# Selected crystals that contain oxygen: calculated shear modulus and longitudinal speed of sound

Values of shear modulus and longitudinal speed of sound are given for 10 crystals that contain oxygen. They were obtained from MACE-MPA-0 calculations run in MACE. Unlike the other columns, the mean atomic mass requires no calculation beyond the formula.

```
crystal           structure  shear modulus (GPa)  mean atomic mass (u)  longitudinal speed of sound (km/s)
Hf2SiGeO8              C2/m                  116                  48.8                                6.95
SrZrO3     cubic perovskite                   88                  45.4                                7.33
AlInO3             P6_3/mmc                   88                  38.0                                7.26
Ta2NbRuO8              Cmmm                   66                  57.0                                6.09
Y6MoO12                 R-3                   60                  43.2                                6.49
SrCaNb2O6              Pmm2                   60                  41.0                                6.88
CaRu2PbO6              Imm2                   45                  54.5                                5.43
CaPt3PbO8               R3m                   29                  73.9                                4.12
ZnCdO2                P-4m2                   27                  52.4                                4.91
SiGe6O8               F-43m                   22                  39.5                                4.37
```

Crystals with a higher longitudinal speed of sound tend to have a higher shear modulus. The trend does not hold for SrZrO3 relative to Hf2SiGeO8: longitudinal speed of sound 7.33 km/s against 6.95 km/s, shear modulus 88 GPa against 116 GPa. The crystal with the higher longitudinal speed of sound thus has the lower shear modulus. SrZrO3 has the highest longitudinal speed of sound in the table, 7.33 km/s. The lowest is that of CaPt3PbO8, 4.12 km/s. Hf2SiGeO8 and SrCaNb2O6 have almost the same longitudinal speed of sound (6.95 km/s and 6.88 km/s) but clearly different shear modulus (116 GPa and 60 GPa).